The density and minimum direct gap in this table rest on calculations with LDA in VASP 6.6.1 and cover 9 crystals of three elements. The mean atomic mass does not come from the calculations. It follows from the formula.

| crystal | density (g/cm³) | mean atomic mass (u) | minimum direct gap (eV) |
|---|---|---|---|
| Ba3W2O9 (R-3c) | 7.7 | 65.98 | 3.419 |
| Sc4GaN5 (C2/m) | 5.0 | 31.96 | 1.155 |
| Tl4BrCl3 (Pmmm) | 8.0 | 125.47 | 1.310 |
| Mg3ZnO4 (P4/mmm) | 4.6 | 25.29 | 3.842 |
| Al3B5N8 (Pmm2) | 2.5 | 15.44 | 2.870 |
| Al3InN4 (Pm-3m) | 5.5 | 31.47 | 3.347 |
| CdH2O2 (Cm) | 5.2 | 29.28 | 1.611 |
| ZrGeO4 (P-4m2) | 6.1 | 37.98 | 1.159 |
| FeRuSe4 (P2/m) | 7.8 | 78.80 | 0.797 |

The table places Tl4BrCl3 at the top in density with 8.0 g/cm³ and Al3B5N8 at the bottom with 2.5 g/cm³. As a rule, the density is higher where the mean atomic mass is higher, with some exceptions. Compared with Al3InN4, Sc4GaN5 has a higher mean atomic mass (31.96 u against 31.47 u) and still a density that is lower (5.0 g/cm³ against 5.5 g/cm³). The atoms of Sc4GaN5 weigh more on average than those of Al3InN4, but they also occupy more space (10.61 Å³ against 9.42 Å³ per atom). This makes Sc4GaN5 the less dense crystal. Averaged over the 3 crystals that contain nitrogen, the density is 4.3 g/cm³. The remaining crystals average 6.6 g/cm³.